The table lists the effective hole mass and density of 8 crystals of space group P2/m, calculated with WC in SIESTA 5.4.2. The mean atomic mass column is taken from the formulas rather than computed.

| crystal | hole mass (mₑ) | mean atomic mass (u) | density (g/cm³) |
|---|---|---|---|
| Cu7AuO4 | 0.3 | 58.8 | 7.51 |
| AlCdS2Cl | 1.1 | 47.8 | 3.55 |
| YScAlInN4 | 0.8 | 41.5 | 5.89 |
| YSc2InN4 | 0.4 | 43.7 | 5.84 |
| YAl2InN4 | 0.5 | 39.2 | 5.93 |
| InCdS2Cl | 1.0 | 65.4 | 4.62 |
| LiCu7O4 | 0.5 | 43.0 | 5.75 |
| Li7AgO4 | 2.3 | 18.4 | 2.40 |

Of all entries, Cu7AuO4 has the highest density, at 7.51 g/cm³, and Li7AgO4 the lowest, at 2.40 g/cm³. As the density rises, the effective hole mass mostly drops, though not in every case. Compare YScAlInN4 and LiCu7O4: YScAlInN4 has the higher density, 5.89 g/cm³ against 5.75 g/cm³, yet its effective hole mass of 0.8 mₑ is larger than the 0.5 mₑ found for LiCu7O4.